In this example, SevenNet 0.13.0 and SevenNet-0 were used to calculate the mean nearest-neighbour distance and Young's modulus for 12 crystals of space group Pm-3m, and the results are collected in the table below. The mean atomic mass in the table is not a calculated result. It follows directly from the chemical formula.

| crystal | mean nearest-neighbour distance (Å) | mean atomic mass (u) | Young's modulus (GPa) |
|---|---|---|---|
| NaLi3I4 | 3.0813 | 68.93 | 21 |
| GaIn3Sb4 | 3.0346 | 112.65 | 48 |
| Pb4SeS3 | 3.0311 | 125.49 | 58 |
| BaCa3O | 2.8539 | 54.71 | 24 |
| Y4P3S | 2.8218 | 60.08 | 115 |
| LiPd2Bi | 2.7110 | 107.19 | 30 |
| Mg3MnNi8Sn4 | 2.6418 | 67.01 | 55 |
| Al4As3P | 2.6234 | 45.46 | 102 |
| RbNa3F4 | 2.5415 | 28.80 | 52 |
| Fe13Si3 | 2.4415 | 50.64 | 146 |
| Zr3CrN4 | 2.2658 | 47.71 | 301 |
| PdCu3N | 2.0999 | 62.21 | 99 |

Looking down the column, Zr3CrN4 has the highest Young's modulus in the table (301 GPa), while NaLi3I4 has the lowest (21 GPa). As a general pattern, the Young's modulus tends to be lower where the mean nearest-neighbour distance is larger. Some crystals may not follow it.

Looking closely, Y4P3S and RbNa3F4 do not fit the pattern. The mean nearest-neighbour distance is 2.8218 Å for Y4P3S and 2.5415 Å for RbNa3F4, while the Young's modulus is 115 GPa for Y4P3S and 52 GPa for RbNa3F4, so the Young's modulus of Y4P3S is higher. Likewise, comparing Pb4SeS3 and LiPd2Bi shows that the tendency does not always hold. The mean nearest-neighbour distance is larger for Pb4SeS3 (3.0311 Å) than for LiPd2Bi (2.7110 Å), but the Young's modulus is higher for Pb4SeS3 (58 GPa) than for LiPd2Bi (30 GPa).